Minimum direct gaps for a set of crystals of space group Cmc2_1

For 12 crystals of space group Cmc2_1, we collect here the minimum direct gaps as obtained from HSE06@PBE calculations carried out in GPAW. Structural relaxation had been carried out beforehand with PBEsol, and these structures were used without change. Note that the mean atomic mass is determined by the composition, not by the calculations.

| crystal | minimum direct gap (eV) | mean atomic mass (u) |
|---|---|---|
| ZrGeTe4 | 0.7 | 112.4 |
| Cs2Te3 | 1.0 | 129.7 |
| Rb2Se3 | 1.5 | 81.6 |
| Cs2Se3 | 1.5 | 100.5 |
| Ag2GeS3 | 1.7 | 64.1 |
| Ca2YInSe5 | 2.3 | 75.4 |
| Cs2S3 | 2.4 | 72.4 |
| Li2PbO3 | 2.5 | 44.8 |
| GeSb2O5 | 3.5 | 49.5 |
| Al2InN3 | 3.5 | 35.1 |
| Li2SnO3 | 3.7 | 30.1 |
| NaSi2N3 | 5.8 | 20.2 |

Crystals with a higher mean atomic mass tend to have a smaller minimum direct gap. An example of an exception is provided by Cs2Te3 and ZrGeTe4. The mean atomic mass is higher for Cs2Te3 (129.7 u) than for ZrGeTe4 (112.4 u), but the minimum direct gap is larger for Cs2Te3, at 1.0 eV against 0.7 eV. In terms of minimum direct gap, the table spans from ZrGeTe4, at 0.7 eV, up to NaSi2N3, at 5.8 eV. The series Cs2S3 2.4 eV, Cs2Se3 1.5 eV, Cs2Te3 1.0 eV shows the minimum direct gap falling at every step as one element descends its group.